# Computed substitution energy and distance to the site's neighbours, carbon-doped crystals

The data set covers 10 carbon-doped crystals. Their substitution energy and distance to the site's neighbours are computed values, from PBEsol calculations run in VASP.

```
crystal	crystal structure	defect	substitution energy (eV)	mean distance to neighbours (Å)
YSc4GaN6	P2/m	C-doped, cell of 24 atoms	4.009	2.2657
Si5GeN8	R-3m	C-doped, cell of 28 atoms	3.964	1.9310
Si3N4	P6_3/m	C-doped, cell of 28 atoms	3.889	1.8153
InN	rock salt	C-doped, cell of 32 atoms	3.080	2.3245
Sn3N4	P6_3/m	C-doped, cell of 28 atoms	2.856	2.1012
MgSiN2	P3m1	C-doped, cell of 36 atoms	2.674	1.8860
AlGa3P2N2	P3m1	C-doped, cell of 32 atoms	1.923	2.0094
Si5Ge3	R3m	C-doped, cell of 32 atoms	1.669	2.0333
CrN	I4/mmm	C-doped, cell of 32 atoms	1.473	1.9895
Sc3InB	Pm-3m	C-doped, cell of 35 atoms	-1.457	2.2622
```

At 4.009 eV, the substitution energy of C-doped YSc4GaN6 is the highest in the table, whereas that of C-doped Sc3InB, at -1.457 eV, is the lowest. Within this table, distance to the site's neighbours and substitution energy show no clear relationship. C-doped YSc4GaN6 (2.2657 Å) and C-doped Sc3InB (2.2622 Å) are almost matched in distance to the site's neighbours, yet their substitution energy differs noticeably, at 4.009 eV and -1.457 eV respectively.

The pure elements serve as the source and sink of exchanged atoms, and all defects are neutral.